Comparing crystals of four elements by effective electron mass and band gap

Below are 14 crystals of four elements with their effective electron mass and band gap, as calculated in GPAW with GLLB-SC. Before these calculations, all structures were relaxed with PBEsol. The mean atomic mass in the table comes straight from the formula, not from the calculations.

| crystal | mean atomic mass (u) | electron mass (mₑ) | band gap (eV) |
|---|---|---|---|
| Ge3TeSeS (Cm) | 76.09 | 0.192 | 0.7 |
| B3SbAsP (P3m1) | 43.35 | 0.312 | 0.8 |
| Cd5HgTe5S (Cm) | 119.39 | 0.078 | 1.0 |
| Na2Ga2Te3Se (Fmm2) | 80.90 | 0.246 | 1.1 |
| Ca6SbPN2 (P4/mmm) | 42.12 | 0.302 | 1.9 |
| MgCd3Se2S2 (Cm) | 72.95 | 0.173 | 2.3 |
| Mg3Zn2CdTe6 (P31m) | 90.14 | 0.138 | 2.3 |
| SiGe2Sn3N8 (Pm) | 45.82 | 0.234 | 2.4 |
| Ca4SbAsSe (P3m1) | 62.28 | 0.734 | 2.4 |
| Ba2ZnMoO6 (Fm-3m) | 53.20 | 1.959 | 4.0 |
| ZrHf2TiO8 (P-4m2) | 52.01 | 1.860 | 4.3 |
| Mg3CdH5F3 (Amm2) | 20.61 | 0.586 | 5.2 |
| CsKICl (P4/mmm) | 83.59 | 0.445 | 7.8 |
| BaSrPbF6 (P3m1) | 60.68 | 1.207 | 8.1 |

The effective electron mass ranges from 0.078 mₑ for Cd5HgTe5S up to 1.959 mₑ for Ba2ZnMoO6. On the whole, the effective electron mass and the band gap go up together: a larger effective electron mass tends to come with a larger band gap. B3SbAsP and MgCd3Se2S2 go the other way. Although the effective electron mass of B3SbAsP (0.312 mₑ) is larger than that of MgCd3Se2S2 (0.173 mₑ), the band gap of B3SbAsP (0.8 eV) is smaller than that of MgCd3Se2S2 (2.3 eV). The 4 crystals that contain tellurium have a mean effective electron mass of 0.164 mₑ, the others one of 0.781 mₑ.